**Results for films that contain titanium: net spin moment per atom and work function**

Calculations with PBE in Quantum ESPRESSO provided the net spin moment per atom and work function of 8 films that contain titanium, which are listed in the table below.

| crystal | crystal structure | film | net moment per atom (μB) | work function (eV) |
|---|---|---|---|---|
| TiVO4(100) | I-4m2 | 5.6 Å | 0.130 | 4.709 |
| TiCoCu2(110) | Pmmm | 6.5 Å | 0.239 | 4.460 |
| Ti2Al3(111) | – | 12 Å, Ti at the surface | 0.450 | 4.386 |
| TiMoSi2(010) | – | 8 Å, Mo at the surface | 0.002 | 4.210 |
| TiCo(110) | CsCl type | 4.2 Å | 0.000 | 4.051 |
| Hf2TiVSi4(100) | – | 7 Å, V at the surface | 0.185 | 3.998 |
| TiWO4(100) | Imm2 | 4.0 Å | 0.315 | 3.674 |
| TiTaO4(100) | I-4m2 | 5.9 Å | 0.045 | 3.459 |

Here the work function varies without clear regard to the net spin moment per atom. The largest work function in the table belongs to TiVO4(100) (4.709 eV), the smallest to TiTaO4(100) (3.459 eV).